Here we collect 12 crystals that contain ruthenium. For each, the shear modulus, volume per atom, Poisson's ratio and Debye temperature were calculated with MACE-MPA-0, using MACE 0.3.16.

\begin{tabular}{lrrrrr}
\hline
crystal & structure & shear modulus (GPa) & volume per atom (Å³) & Poisson's ratio & elastic Debye temperature (K) \\
\hline
ScZr2Ru3P3 & Amm2 & 89.9 & 15.30 & 0.3208 & 464.4 \\
NbRu3 & Cu3Au type & 98.3 & 15.07 & 0.3249 & 405.4 \\
RhRu3 & Cu3Au type & 204.2 & 14.04 & 0.2441 & 564.6 \\
Ba3Ru2SnO9 & P-3m1 & 64.3 & 13.94 & 0.2975 & 419.7 \\
Al6PtRu5 & C2/m & 126.7 & 13.64 & 0.2535 & 526.8 \\
Al3CuRu & I4mm & 74.7 & 13.59 & 0.2920 & 491.0 \\
CoNiPtRu & Pmmm & 118.1 & 12.99 & 0.2933 & 422.4 \\
ZnCoRuGe & F-43m & 66.1 & 12.97 & 0.3443 & 374.7 \\
Al2CoRu & P4mm & 115.3 & 12.66 & 0.2439 & 574.5 \\
Co2NiRu & R3m & 118.6 & 11.91 & 0.2751 & 508.2 \\
IrRu2MoO8 & Pm & 72.2 & 11.29 & 0.3563 & 460.8 \\
IrRu3O8 & C2/m & 78.3 & 11.00 & 0.3524 & 475.8 \\
\hline
\end{tabular}

Crystals with a higher Debye temperature mostly have a lower Poisson's ratio, although this is a tendency rather than a strict rule. Not every pair follows this. Although IrRu3O8 has a higher Debye temperature than Ba3Ru2SnO9 (475.8 K against 419.7 K), its Poisson's ratio is higher (0.3524 against 0.2975). IrRu2MoO8 and NbRu3 form a further exception. The Debye temperature of IrRu2MoO8 is higher (460.8 K against 405.4 K for NbRu3), while the Poisson's ratio of IrRu2MoO8 is higher, with 0.3563 against 0.3249. The highest Poisson's ratio in the table belongs to IrRu2MoO8 (0.3563). The lowest Poisson's ratio belongs to Al2CoRu (0.2439). The 3 crystals that contain aluminium have a mean Poisson's ratio of 0.2631, while the others have a mean of 0.3121.